## Density, formation energy and lattice parameter a of crystals of space group P6_3mc that contain carbon

For 6 crystals of space group P6_3mc that contain carbon, the density, formation energy and lattice parameter a were calculated with PET-OMat-S+D3(BJ) using UPET 0.3.1. The values are given below. No calculation is needed for the mean atomic mass, which is fixed by the formula of each crystal.

| crystal | density (g/cm³) | mean atomic mass (u) | formation energy (eV/atom) | a (Å) |
|---|---|---|---|---|
| TaInC2 | 8.7 | 79.95 | 0.5117 | 3.548 |
| TaGaC2 | 8.5 | 68.67 | 0.3219 | 3.409 |
| NbInC2 | 6.3 | 57.94 | 0.6041 | 3.560 |
| NbGaC2 | 5.7 | 46.66 | 0.4203 | 3.411 |
| GeSiC2 | 4.7 | 31.18 | 0.0256 | 3.150 |
| SiC | 3.2 | 20.05 | -0.3095 | 3.072 |

In terms of lattice parameter a, NbInC2 comes out on top with 3.560 Å, and SiC at the bottom with 3.072 Å. Sorted by formation energy, the crystals fall into precisely the order obtained by sorting by lattice parameter a.